This log entry collects the maximum atomic spin moment and gap between filled and empty levels of 8 point defects in crystals that contain sulfur, calculated at the r2SCAN level in VASP.

```
crystal,crystal structure,defect,max. spin moment of an atom (μB),gap between filled and empty levels (eV)
MgS,wurtzite,"H interstitial, cell of 37 atoms",0.32,2.22
KCSN,Pbcm,"O-doped, cell of 32 atoms",0.30,1.89
PbS,rock salt,"Mn-doped, cell of 32 atoms",4.46,0.66
SiS2,I-42d,"Bi-doped, cell of 48 atoms",0.14,0.35
CdS,wurtzite,25% Ti,1.58,0.00
FePS,P2_1/c,25% Si,1.20,0.00
Mg2InCuS4,I-42m,"Bi-doped, cell of 32 atoms",0.27,0.00
TiSnS4,I-4,"Ga-doped, cell of 30 atoms",0.11,0.00
```

No clear relation between maximum atomic spin moment and gap between filled and empty levels shows up in this table.